The calculations cover 7 crystals that contain titanium. They were run with optB86b-vdW in VASP. The table collects the resulting density, mean nearest-neighbour distance and Fermi velocity. The mean atomic mass is not a calculated result. It follows directly from the formula.

| crystal | mean atomic mass (u) | density (g/cm³) | mean nearest-neighbour distance (Å) | mean Fermi velocity (×10⁵ m/s) |
|---|---|---|---|---|
| TiAl (P4/nmm) | 37 | 3.80 | 2.817 | 2.97 |
| TiGe2 (I4/mmm) | 64 | 6.64 | 2.748 | 4.22 |
| ZrTiGe2 (P2/m) | 71 | 6.68 | 2.669 | 3.54 |
| ZrTiSi2 (P2/m) | 49 | 5.01 | 2.629 | 3.86 |
| NaTiBrN (R3m) | 41 | 4.26 | 2.374 | 1.58 |
| TiWN2 (P4/mmm) | 65 | 10.97 | 2.141 | 6.16 |
| TiMoN2 (P4/mmm) | 43 | 7.30 | 2.134 | 5.29 |

Crystals with a higher density mostly have a higher Fermi velocity as well. This is a tendency, not a strict rule. An exception appears with ZrTiGe2 and TiGe2. Of the two, ZrTiGe2 has the higher density: 6.68 g/cm³ versus 6.64 g/cm³. Its Fermi velocity, however, is lower: 3.54 ×10⁵ m/s versus 4.22 ×10⁵ m/s. Of all crystals in the table, TiWN2 has the highest Fermi velocity, at 6.16 ×10⁵ m/s. The lowest Fermi velocity belongs to NaTiBrN, at 1.58 ×10⁵ m/s.